**Computed minimum direct gaps for crystals of three elements**

I ran PBEsol calculations in FLEUR MaX-R8.1 for 9 crystals of three elements, and the table below gives the minimum direct gaps that came out of them. For the structures, I took the ones previously relaxed with PBE. I included the mean atomic mass, though it comes from the formula alone and not from the calculations.

```json
[
  {"crystal": "CuAgO (Cmme)", "mean atomic mass (u)": 62.47, "minimum direct gap (eV)": 0.241},
  {"crystal": "B3SbP2 (Imm2)", "mean atomic mass (u)": 36.02, "minimum direct gap (eV)": 0.731},
  {"crystal": "Zn2TeSe (P-4m2)", "mean atomic mass (u)": 84.33, "minimum direct gap (eV)": 0.756},
  {"crystal": "Ge3SnO8 (C2/m)", "mean atomic mass (u)": 38.72, "minimum direct gap (eV)": 0.825},
  {"crystal": "Rb2PtBr6 (Fm-3m)", "mean atomic mass (u)": 93.94, "minimum direct gap (eV)": 1.234},
  {"crystal": "LaLuSe3 (P2_1/m)", "mean atomic mass (u)": 110.16, "minimum direct gap (eV)": 1.370},
  {"crystal": "Na3CuI4 (R-3m)", "mean atomic mass (u)": 80.01, "minimum direct gap (eV)": 1.652},
  {"crystal": "Al5InN6 (P31m)", "mean atomic mass (u)": 27.81, "minimum direct gap (eV)": 2.865},
  {"crystal": "K2ICl (R-3m)", "mean atomic mass (u)": 60.14, "minimum direct gap (eV)": 3.609}
]
```

No crystal in the table has a minimum direct gap above that of K2ICl, which is 3.609 eV, or below that of CuAgO, which is 0.241 eV. I looked for a link between the mean atomic mass and the minimum direct gap, but within this table there is none that stands out.